The table below collects the formation energy, volume per atom and density for 6 crystals of space group R-3m that contain boron, computed with SevenNet-0 in SevenNet 0.13.0. The mean atomic mass column isn't a calculated result, since it simply follows from the formula.

```
crystal,formation energy (eV/atom),mean atomic mass (u),volume per atom (Å³),density (g/cm³)
Ta2BP,-0.8931,101,14.44,11.603
WB2,-0.4345,68,9.28,12.261
MoB2,-0.5173,39,9.25,7.037
WB3,-0.3182,54,9.34,9.614
Mg2Ni3B,-0.2643,39,11.84,5.505
HfNbB2,-0.5367,73,13.38,9.092
```

Most of the time, the crystal with the higher mean atomic mass is also the one with the larger volume per atom. Not every pair fits. With 68 u, WB2 has a higher mean atomic mass than Mg2Ni3B (39 u), and still its volume per atom of 9.28 Å³ is smaller than that of Mg2Ni3B, 11.84 Å³. Of all the crystals here, Ta2BP gives the largest volume per atom, 14.44 Å³, and MoB2 the smallest volume per atom, 9.25 Å³.